## Computed surface energy and mean nearest-neighbour distance for films that contain arsenic

Here we compare 15 films that contain arsenic by their surface energy and mean nearest-neighbour distance. Every value comes from a SevenNet-0+D3(BJ) calculation in SevenNet.

<table>
<tr><th>crystal</th><th>crystal structure</th><th>film</th><th>surface energy (J/m²)</th><th>mean nearest-neighbour distance (Å)</th></tr>
<tr><td>BAsO4(100)</td><td>I-4</td><td>4.6 Å</td><td>1.516</td><td>1.51</td></tr>
<tr><td>B2SbAs(11-20)</td><td>P3m1</td><td>3.6 Å</td><td>1.166</td><td>2.06</td></tr>
<tr><td>RhAsTe(001)</td><td>P2_13</td><td>15.4 Å</td><td>1.054</td><td>2.50</td></tr>
<tr><td>Al2GaAsP2(010)</td><td>Imm2</td><td>5.9 Å</td><td>1.003</td><td>2.35</td></tr>
<tr><td>Al5As2P3(11-20)</td><td>R3m</td><td>5.9 Å</td><td>0.995</td><td>2.35</td></tr>
<tr><td>Al2AsP(11-20)</td><td>P3m1</td><td>5.9 Å</td><td>0.894</td><td>2.37</td></tr>
<tr><td>Ga5As3P2(11-20)</td><td>R3m</td><td>5.9 Å</td><td>0.867</td><td>2.38</td></tr>
<tr><td>Al2InAs2P(010)</td><td>Cm</td><td>6.1 Å</td><td>0.837</td><td>2.40</td></tr>
<tr><td>Ga2InAs3(010)</td><td>Imm2</td><td>18.3 Å</td><td>0.725</td><td>2.48</td></tr>
<tr><td>Mg2As2O7(110)</td><td>C2/m</td><td>10.2 Å</td><td>0.725</td><td>1.77</td></tr>
<tr><td>GaInAsP(11-20)</td><td>P3m1</td><td>6.1 Å</td><td>0.668</td><td>2.43</td></tr>
<tr><td>GaIn2As3(010)</td><td>Cc</td><td>12.6 Å</td><td>0.657</td><td>2.51</td></tr>
<tr><td>AlGa3Sb2As2(11-20)</td><td>P3m1</td><td>4.2 Å</td><td>0.557</td><td>2.50</td></tr>
<tr><td>AlIn2SbAs2(010)</td><td>Imm2</td><td>4.3 Å</td><td>0.551</td><td>2.58</td></tr>
<tr><td>GaIn4Sb3As2(010)</td><td>Cm</td><td>6.7 Å</td><td>0.537</td><td>2.65</td></tr>
</table>

The mean nearest-neighbour distance ranges from 1.51 Å for BAsO4(100) up to 2.65 Å for GaIn4Sb3As2(010). The table shows an opposing tendency: a larger mean nearest-neighbour distance usually goes with a lower surface energy. Compare RhAsTe(001) with Mg2As2O7(110). The mean nearest-neighbour distance is larger for RhAsTe(001), 2.50 Å against 1.77 Å, and still the surface energy of RhAsTe(001) is higher: 1.054 J/m² against 0.725 J/m². Compare RhAsTe(001) and GaIn2As3(010): almost equal in mean nearest-neighbour distance (2.50 Å and 2.51 Å), they part ways in surface energy (1.054 J/m² and 0.657 J/m²).